Values of outward shift of the neighbours and maximum shift of a host atom for 11 aluminium vacancies are given below. They were computed with UPET using PET-OMat-S.

| crystal | crystal structure | defect | mean outward shift of neighbours (Å) | max. shift of a host atom (Å) |
|---|---|---|---|---|
| Al4SbAs3 | P-42m | Al vacancy, +1.5% biaxial strain in the (001) plane, cell of 63 atoms | -0.287 | 0.70 |
| AlGaIn2As4 | R3m | Al vacancy, cell of 31 atoms | -0.115 | 0.44 |
| Al5GaAs6 | Pmm2 | Al vacancy (site 2 of 3), cell of 23 atoms | -0.115 | 0.26 |
| Al5As4P | R3m | Al vacancy (site 4 of 5), cell of 29 atoms | -0.164 | 0.26 |
| Al2GaInP4 | R3m | Al vacancy (site 2 of 2), cell of 31 atoms | -0.019 | 0.18 |
| AlGa | Pm | Al vacancy (next to 8 Al and 4 Ga), cell of 31 atoms | -0.049 | 0.15 |
| AlRu | CsCl type | Al vacancy, cell of 31 atoms | -0.075 | 0.08 |
| Nb12Al3In | Pmmm | Al vacancy (site 2 of 2), cell of 31 atoms | -0.010 | 0.07 |
| TaAl3 | I4/mmm | Al vacancy (site 1 of 2), cell of 35 atoms | -0.030 | 0.06 |
| AlCu3 | Cu3Au type | Al vacancy, cell of 31 atoms | -0.033 | 0.04 |
| Al | P6_3/mmc | Al vacancy (site 1 of 2), cell of 47 atoms | -0.032 | 0.03 |

A larger maximum shift of a host atom mostly goes with a smaller outward shift of the neighbours. The Al vacancy in Al2GaInP4 and the Al vacancy in AlCu3 do not follow this tendency. The maximum shift of a host atom of the Al vacancy in Al2GaInP4 is larger (0.18 Å vs. 0.04 Å), yet its outward shift of the neighbours is larger than that of the Al vacancy in AlCu3 (-0.019 Å vs. -0.033 Å). Likewise, the Al vacancy in Nb12Al3In (maximum shift of a host atom 0.07 Å, outward shift of the neighbours -0.010 Å) and the Al vacancy in Al (maximum shift of a host atom 0.03 Å, outward shift of the neighbours -0.032 Å) do not follow the tendency: the Al vacancy in Nb12Al3In has the larger maximum shift of a host atom, but its outward shift of the neighbours is larger. Crystals that contain arsenic (4 entries) have a mean outward shift of the neighbours of -0.170 Å, the others one of -0.035 Å. The largest outward shift of the neighbours in the table is that of the Al vacancy in Nb12Al3In (-0.010 Å), the smallest that of the Al vacancy in Al4SbAs3 (-0.287 Å).